## Screening of crystals of space group P-3m1 by volume per atom and density of states near the Fermi level

The table below lists the volume per atom and density of states near the Fermi level of 9 crystals of space group P-3m1, all calculated with LDA in VASP 6.6.1.

| crystal | volume per atom (Å³) | DOS within 0.2 eV of the Fermi level (states/eV per atom) |
|---|---|---|
| Ru3Si2 | 13.549 | 1.011 |
| Ti4Ta2CN | 13.398 | 0.949 |
| TiTaCrC | 12.422 | 0.934 |
| Co2NiW3 | 12.675 | 0.884 |
| Li2Ag4O3 | 11.942 | 0.450 |
| Zn2Al3 | 16.766 | 0.390 |
| YAl2Si2 | 19.257 | 0.328 |
| ZrNb2C3 | 11.492 | 0.311 |
| Co2NiGe6 | 14.335 | 0.299 |

There is no clear link between the volume per atom and the density of states near the Fermi level in these results. The 3 crystals that contain carbon have a mean volume per atom of 12.437 Å³, compared with 14.754 Å³ for the rest.